**Crystals that contain oxygen: density and volume per atom**

We calculated the density and volume per atom of 16 crystals that contain oxygen. The method was rigid-ion Morse, and the program was LAMMPS 22 Jul 2025. The column for mean atomic mass needs no calculation. The formula of each crystal determines it.

| crystal | structure | density (g/cm³) | volume per atom (Å³) | mean atomic mass (u) |
|---|---|---|---|---|
| TiO2 | P6_3/mmc | 1.90 | 23.3 | 27 |
| SnSiO4 | F-43m | 2.59 | 22.5 | 35 |
| ZrSiO4 | P321 | 2.38 | 21.3 | 31 |
| TiSiO4 | Pmma | 1.94 | 20.0 | 23 |
| BaSr2MgGe2O8 | P-3m1 | 5.01 | 14.4 | 44 |
| SrCa2Zr3O9 | P4/mmm | 4.58 | 14.1 | 39 |
| SrCaZrSnO6 | P4/mmm | 5.24 | 13.7 | 43 |
| Li2Ge2O5 | Ccc2 | 3.34 | 13.2 | 27 |
| BaCaTiSnO6 | I-4 | 5.73 | 12.7 | 44 |
| Sc4Zr3O12 | R-3 | 4.65 | 12.1 | 34 |
| ZrSn3O8 | P2 | 6.61 | 12.0 | 48 |
| Zr3TiO8 | I-42m | 5.55 | 11.2 | 37 |
| MgZnSn2O6 | Pmc2_1 | 6.38 | 11.0 | 42 |
| Mg3ZnCoO5 | Imm2 | 4.88 | 9.4 | 28 |
| Mg4Zn3O7 | R-3m | 5.16 | 9.3 | 29 |
| MgZn3O4 | C2/m | 6.44 | 9.2 | 36 |

The volume per atom of TiO2 is the largest in this set, at 23.3 Å³. At the other end, MgZn3O4 has a volume per atom of 9.2 Å³. Crystals with a higher density tend to have a smaller volume per atom. The trend is not strict.

Compare BaCaTiSnO6 with Mg3ZnCoO5. The density is 5.73 g/cm³ for BaCaTiSnO6 and 4.88 g/cm³ for Mg3ZnCoO5. The volume per atom, however, is 12.7 Å³ for BaCaTiSnO6 and 9.4 Å³ for Mg3ZnCoO5, so that of BaCaTiSnO6 is larger. BaCaTiSnO6 has more volume per atom than Mg3ZnCoO5 but is still the denser crystal. This follows entirely from its heavier atoms. The mean atomic mass of BaCaTiSnO6 is 44 u, while that of Mg3ZnCoO5 is 28 u.